Calculated with PBEsol in VASP 6.6.1, the refractive index and formation energy of 13 crystals of three elements are collected in the table below.

```
crystal	structure	long-wavelength refractive index	formation energy (eV/atom)
CaSO4	Cmcm	1.66	-2.335
LiAlO2	Pna2_1	1.69	-2.801
InPO4	Cmcm	1.80	-2.118
LiScO2	P6_3/mmc	1.94	-2.922
AlGaO3	Pm	1.95	-2.459
ZnSiO3	R32	1.98	-2.176
LaYCl6	P-6	1.99	-2.413
BaSrO2	P4/mmm	2.02	-2.638
SiGe3O8	Cmmm	2.03	-2.034
ZrGe3O8	Cmmm	2.18	-1.698
Zn2SeS	Pmc2_1	2.57	-0.731
Ge5SnC6	P31m	2.88	0.446
Th2SN2	I4/mmm	2.93	-1.970
```

By and large, formation energy increases along with refractive index across these crystals. Against the tendency, BaSrO2 shows a higher refractive index than InPO4 (2.02 vs. 1.80), while its formation energy is lower (-2.638 eV/atom vs. -2.118 eV/atom). With a refractive index of 2.88 for Ge5SnC6 and 2.93 for Th2SN2, the two are close in refractive index. Their formation energies, 0.446 eV/atom and -1.970 eV/atom, are not. The 9 crystals that contain oxygen have a mean refractive index of 1.92. The others average 2.59.